# Calculated surface energy and minimum direct gap across films that contain oxygen

For 13 films that contain oxygen, the surface energy and minimum direct gap listed here were calculated with PBEsol, using VASP.

| crystal | crystal structure | film | surface energy (J/m²) | minimum direct gap (eV) |
|---|---|---|---|---|
| La2O3(001) | P-3m1 | 18.1 Å | 0.8 | 4.0 |
| ZrHfO4(010) | Pc | 10.1 Å | 1.9 | 3.5 |
| ScAlMgO4(11-20) | R3m | 4.9 Å | 1.5 | 3.4 |
| HfSnO4(010) | P2_1/m | 3.4 Å | 1.0 | 2.9 |
| LaNbSi2O8(100) | I-4m2 | 6.9 Å | 0.5 | 2.7 |
| HfTiO4(100) | I-4m2 | 9.7 Å | 0.9 | 2.6 |
| NbBO4(110) | I4_1/amd | 4.4 Å | 1.5 | 2.6 |
| BaSrO4(100) | Pmn2_1 | 10.1 Å | 0.4 | 2.5 |
| MgV2O6(110) | C2/m | 6.5 Å | 0.5 | 2.5 |
| Li3Al2GaO6(100) | C2/m | 4.3 Å | 2.0 | 2.3 |
| Mg2CdO3(110) | I4/mmm | 8.9 Å | 0.6 | 2.1 |
| LiInO2(100) | I4_1/amd | 8.7 Å | 0.8 | 2.0 |
| AlAuO2(11-20) | R-3m | 7.2 Å | 1.4 | 0.7 |

Judging from this table, the surface energy says little about the minimum direct gap. Splitting the table, the 3 crystals that contain aluminium average 1.6 J/m² in surface energy, and the rest 0.9 J/m².